## Computed transverse speed of sound, shear modulus and lattice parameter b for crystals of space group P2/c that contain oxygen

Using PBEsol in the unnamed plane-wave code, we computed the transverse speed of sound, shear modulus and lattice parameter b of 9 crystals of space group P2/c that contain oxygen. The table summarizes what came out.

| crystal | transverse speed of sound (km/s) | shear modulus (GPa) | b (Å) |
|---|---|---|---|
| NbBiO4 | 2.675 | 55.54 | 5.59 |
| LaNbO4 | 3.099 | 58.21 | 5.66 |
| LaTaO4 | 2.829 | 62.73 | 5.67 |
| ScNbO4 | 3.668 | 65.30 | 5.66 |
| LuNbO4 | 2.933 | 67.88 | 5.33 |
| TaInO4 | 2.934 | 71.01 | 5.80 |
| ScTaO4 | 3.270 | 74.31 | 5.67 |
| NbGaO4 | 3.641 | 78.54 | 5.57 |
| TaGaO4 | 3.295 | 89.15 | 5.58 |

The largest lattice parameter b in the table belongs to TaInO4, and the smallest lattice parameter b belongs to LuNbO4. Comparing the lattice parameter b column with the shear modulus column, we find no clear pattern between the two. With almost equal lattice parameter b, 5.66 Å for LaNbO4 and 5.67 Å for ScTaO4, the two crystals still differ clearly in shear modulus, at 58.21 GPa and 74.31 GPa.